## Films with (001) faces that contain cobalt: calculated mean nearest-neighbour distance and surface energy

Using MACE-MPA-0 as implemented in MACE, we computed the mean nearest-neighbour distance and surface energy of 9 films with (001) faces that contain cobalt. The table below summarizes these values.

| crystal | crystal structure | film | mean nearest-neighbour distance (Å) | surface energy (J/m²) |
|---|---|---|---|---|
| CoNiSi2(001) | P2_1 | 4.4 Å | 2.3086 | 1.4 |
| Fe2Co3(001) | I4/mmm | 21.2 Å | 2.4330 | 2.5 |
| CoRu(001) | Cmcm | 9.8 Å | 2.4221 | 2.6 |
| CoPt(001) | Pmma | 4.6 Å | 2.5895 | 1.7 |
| Co2GeSeS2(001) | P2_1 | 16.6 Å | 2.2684 | 0.7 |
| CoS2(001) | Pa-3 | 5.4 Å | 2.1897 | 0.5 |
| CoIr(001) | C2/m | 8.6 Å | 2.5167 | 2.7 |
| Co(001) | fcc | 12.2 Å | 2.4462 | 2.6 |
| AlCo2Cu(001) | C2/c | 6.2 Å | 2.4465 | 1.5 |

In general, the surface energy is higher where the mean nearest-neighbour distance is larger, although the trend is not strict. Compare AlCo2Cu(001) with CoRu(001). The mean nearest-neighbour distance is larger for AlCo2Cu(001) (2.4465 Å against 2.4221 Å), but the surface energy of AlCo2Cu(001) is lower (1.5 J/m² against 2.6 J/m²). Of all the entries, CoIr(001) reaches the highest surface energy, 2.7 J/m², whereas CoS2(001) shows the lowest, 0.5 J/m².